# Calculated mean nearest-neighbour distance, ionisation energy and band gap of films that contain calcium

Each row holds one of 17 films that contain calcium, together with its mean nearest-neighbour distance, ionisation energy and band gap. The values come from PBEsol calculations run in GPAW.

| crystal | crystal structure | film | mean nearest-neighbour distance (Å) | ionisation energy (eV) | band gap (eV) |
|---|---|---|---|---|---|
| Ca3AsN(001) | Pnma | 6.6 Å | 2.4088 | 2.187 | 0.585 |
| Ca4SiGe(101) | P4/mmm | 4.1 Å | 3.0731 | 2.786 | 0.583 |
| CaAl2Si2(11-20) | – | 8 Å, Ca at the surface | 2.5685 | 3.917 | 0.346 |
| CaGe2(11-20) | P6_3mc | 8.0 Å | 2.6388 | 4.201 | 0.386 |
| BaCaSn2S4(010) | – | 12 Å, Ca at the surface | 2.6482 | 4.375 | 1.711 |
| CaLiGaAs2(11-20) | P3m1 | 4.2 Å | 2.5099 | 4.400 | 1.400 |
| Ca3In2As4(001) | Pnnm | 4.3 Å | 2.6898 | 4.447 | 0.949 |
| CaCd2As2(11-20) | P-3m1 | 4.4 Å | 2.7027 | 4.726 | 1.092 |
| Rb2CaHfSe4(010) | C2/m | 4.0 Å | 2.8060 | 5.057 | 2.477 |
| Ca2TeSe(11-20) | R3m | 4.7 Å | 2.7776 | 5.437 | 2.554 |
| CaMgTe2(11-20) | P3m1 | 9.5 Å | 2.8116 | 5.487 | 2.524 |
| SrCaTi2O6(100) | I-42m | 8.1 Å | 1.9842 | 6.211 | 2.481 |
| SrCa2F6(100) | I4/mmm | 7.8 Å | 2.3066 | 6.740 | 5.734 |
| CaHgF4(010) | Cmmm | 11.1 Å | 2.2230 | 7.079 | 1.956 |
| CaSO4(001) | Cmcm | 10.5 Å | 1.6261 | 7.163 | 5.556 |
| CaCl2(111) | – | 8 Å, Cl at the surface | 2.8625 | 7.343 | 5.218 |
| CaSeO4(001) | I4_1/a | 5.8 Å | 1.7770 | 7.555 | 3.684 |

The highest ionisation energy in the table belongs to CaSeO4(001), at 7.555 eV, and the lowest to Ca3AsN(001), at 2.187 eV. On the whole, ionisation energy follows band gap: where the band gap is larger, the ionisation energy tends to be higher. For Ca2TeSe(11-20) and CaHgF4(010) the tendency is reversed: band gap 2.554 eV against 1.956 eV, ionisation energy 5.437 eV against 7.079 eV, so Ca2TeSe(11-20) has the larger band gap but the lower ionisation energy. With a band gap of 5.734 eV against 3.684 eV for CaSeO4(001), SrCa2F6(100) has the larger band gap of the two. Here too the tendency fails, since the ionisation energy of SrCa2F6(100) (6.740 eV) is lower than that of CaSeO4(001) (7.555 eV). Of the entries, 3 contain oxygen. Their mean ionisation energy is 6.976 eV, while the remaining crystals average 4.870 eV.